For 10 films that contain aluminium, the following table gives the work function, band gap and surface energy as calculated with PBEsol in Quantum ESPRESSO.

| crystal | crystal structure | film | work function (eV) | band gap (eV) | surface energy (J/m²) |
|---|---|---|---|---|---|
| Al5Cu3Ir(010) | Imm2 | 6.5 Å | 4.61 | 0.000 | 1.2 |
| AlAs(001) | rock salt | 10.5 Å | 4.90 | 0.000 | 0.5 |
| AlCo3(111) | Cu3Au type | 4.1 Å | 4.82 | 0.000 | 2.0 |
| BaAl2In2(010) | Imm2 | 9.5 Å | 3.67 | 0.000 | 0.7 |
| Al4Cu(110) | I4/mmm | 8.0 Å | 4.43 | 0.000 | 1.2 |
| Al4Ni3(001) | C2/m | 9.1 Å | 4.51 | 0.000 | 1.6 |
| YAl2GaN4(010) | C2/m | 7.7 Å | 4.17 | 0.000 | 2.3 |
| Al4RuOs(110) | C2/m | 8.8 Å | 4.37 | 0.000 | 2.6 |
| HfAl2(10-10) | P6_3/mmc | 13.5 Å | 3.98 | 0.000 | 1.9 |
| YAl2Si2(11-20) | P-3m1 | 8.4 Å | 4.04 | 0.000 | 1.3 |

Al4RuOs(110) has the highest surface energy in the table, 2.6 J/m², and AlAs(001) has the lowest, 0.5 J/m². The table shows no clear relation between the work function and the surface energy.